The following values of formation energy, density and Poisson's ratio were computed for 11 crystals that contain hafnium. All calculations were performed with HSE06 in the unnamed plane-wave code.

| crystal | structure | formation energy (eV/atom) | density (g/cm³) | Poisson's ratio |
|---|---|---|---|---|
| Hf3VCo4 | Im-3m | −0.4886 | 11.03 | 0.234 |
| HfV3Co4 | Im-3m | −0.3220 | 8.76 | 0.242 |
| HfV3C4 | Pm-3m | −0.5067 | 8.14 | 0.208 |
| HfTi2C3 | Immm | −0.9777 | 7.91 | 0.198 |
| MgHfN2 | P3m1 | −1.4279 | 7.72 | 0.318 |
| HfZn3Ga3 | R-3m | −0.2090 | 7.60 | 0.246 |
| HfVSn2O8 | Immm | −2.3483 | 7.10 | 0.295 |
| HfTiO4 | I4_1md | −3.3739 | 7.03 | 0.294 |
| HfMoSi2C4 | P3m1 | 0.1056 | 6.45 | 0.416 |
| HfZn3Al3 | R-3m | −0.1662 | 5.90 | 0.230 |
| HfTiAl4 | F-43m | −0.4304 | 5.60 | 0.176 |

The highest Poisson's ratio in the table is found for HfMoSi2C4, at 0.416, and the lowest Poisson's ratio for HfTiAl4, at 0.176. When the Poisson's ratio is compared with the formation energy, no consistent pattern is found for these crystals.